**Calculated formation energy and density of states near the Fermi level of crystals of three elements**

For 11 crystals of three elements, the formation energy and density of states near the Fermi level were calculated with r2SCAN using GPAW 26.7.0, and the results are collected in the table below. The calculations do not produce the mean atomic mass, which is determined by the formula of each crystal.

| crystal | mean atomic mass (u) | formation energy (eV/atom) | DOS within 0.2 eV of the Fermi level (states/eV per atom) |
|---|---|---|---|
| AlCu3Pt4 (I4/mmm) | 125 | -0.472 | 0.36 |
| Si3Sn2Pb3 (Cm) | 118 | 0.306 | 0.21 |
| GaIn2Te3 (Immm) | 114 | -0.334 | 0.39 |
| PdMoGe (P4/nmm) | 92 | -0.083 | 0.61 |
| Hf3Ti3N4 (R32) | 74 | -1.532 | 0.39 |
| TiWSi2 (Pmm2) | 72 | -0.257 | 0.37 |
| TiTaSi2 (Pmm2) | 71 | -0.370 | 0.37 |
| NbSiAs (P4/nmm) | 65 | -0.653 | 0.18 |
| Co2IrSi6 (P-3m1) | 53 | -0.421 | 0.29 |
| ZrSiC2 (Pmm2) | 36 | 0.378 | 0.36 |
| Ti2VN3 (I4/mmm) | 31 | -1.654 | 0.52 |

The formation energy does not appear to follow the density of states near the Fermi level in any consistent way here. The highest density of states near the Fermi level in the table belongs to PdMoGe, at 0.61 states/eV per atom, and the lowest to NbSiAs, at 0.18 states/eV per atom.